For 15 crystals that contain carbon, the elastic constant C11, Poisson's ratio and elastic constant C33 were calculated with PBEsol using Quantum ESPRESSO. The results are given below. The mean atomic mass is not a calculated result but follows from the formula. The results do not indicate which of these crystals can actually be made. Some of them have so far only been proposed on paper.

```json
[
  {"crystal": "MgB2C2", "structure": "P-3m1", "mean atomic mass (u)": 14, "C11 (GPa)": 666, "Poisson's ratio": 0.1882, "C33 (GPa)": 330.0},
  {"crystal": "TiTaC2", "structure": "R-3m", "mean atomic mass (u)": 63, "C11 (GPa)": 597, "Poisson's ratio": 0.2044, "C33 (GPa)": 555.4},
  {"crystal": "TiVC2", "structure": "P4/mmm", "mean atomic mass (u)": 31, "C11 (GPa)": 574, "Poisson's ratio": 0.2057, "C33 (GPa)": 652.7},
  {"crystal": "HfTi2CN2", "structure": "I4/mmm", "mean atomic mass (u)": 52, "C11 (GPa)": 505, "Poisson's ratio": 0.2114, "C33 (GPa)": 647.9},
  {"crystal": "Zr2HfCN2", "structure": "I4/mmm", "mean atomic mass (u)": 67, "C11 (GPa)": 504, "Poisson's ratio": 0.2172, "C33 (GPa)": 569.5},
  {"crystal": "Hf2NbC2N", "structure": "I4mm", "mean atomic mass (u)": 81, "C11 (GPa)": 550, "Poisson's ratio": 0.2174, "C33 (GPa)": 587.5},
  {"crystal": "SiSnC2", "structure": "P3m1", "mean atomic mass (u)": 43, "C11 (GPa)": 332, "Poisson's ratio": 0.2186, "C33 (GPa)": 415.2},
  {"crystal": "TiWC2", "structure": "P4/mmm", "mean atomic mass (u)": 64, "C11 (GPa)": 632, "Poisson's ratio": 0.2203, "C33 (GPa)": 807.4},
  {"crystal": "MgCO3", "structure": "R-3c", "mean atomic mass (u)": 17, "C11 (GPa)": 253, "Poisson's ratio": 0.2528, "C33 (GPa)": 147.8},
  {"crystal": "ZrMoCN", "structure": "P4/mmm", "mean atomic mass (u)": 53, "C11 (GPa)": 588, "Poisson's ratio": 0.2532, "C33 (GPa)": 560.4},
  {"crystal": "TiSi2C3", "structure": "P6_3mc", "mean atomic mass (u)": 23, "C11 (GPa)": 386, "Poisson's ratio": 0.3137, "C33 (GPa)": 421.2},
  {"crystal": "TiSi2C3", "structure": "P3m1", "mean atomic mass (u)": 23, "C11 (GPa)": 391, "Poisson's ratio": 0.3220, "C33 (GPa)": 423.5},
  {"crystal": "YC2", "structure": "I4/mmm", "mean atomic mass (u)": 38, "C11 (GPa)": 197, "Poisson's ratio": 0.3418, "C33 (GPa)": 507.3},
  {"crystal": "HfSnC2", "structure": "P-4m2", "mean atomic mass (u)": 80, "C11 (GPa)": 252, "Poisson's ratio": 0.3485, "C33 (GPa)": 203.8},
  {"crystal": "ZrSiC2", "structure": "P6_3mc", "mean atomic mass (u)": 36, "C11 (GPa)": 277, "Poisson's ratio": 0.3758, "C33 (GPa)": 251.5}
]
```

The elastic constant C11 is mostly lower where the Poisson's ratio is higher, though not in every case. TiWC2 and HfTi2CN2 run against this tendency: TiWC2 has the higher Poisson's ratio (0.2203 against 0.2114), yet its elastic constant C11 is higher (632 GPa against 505 GPa).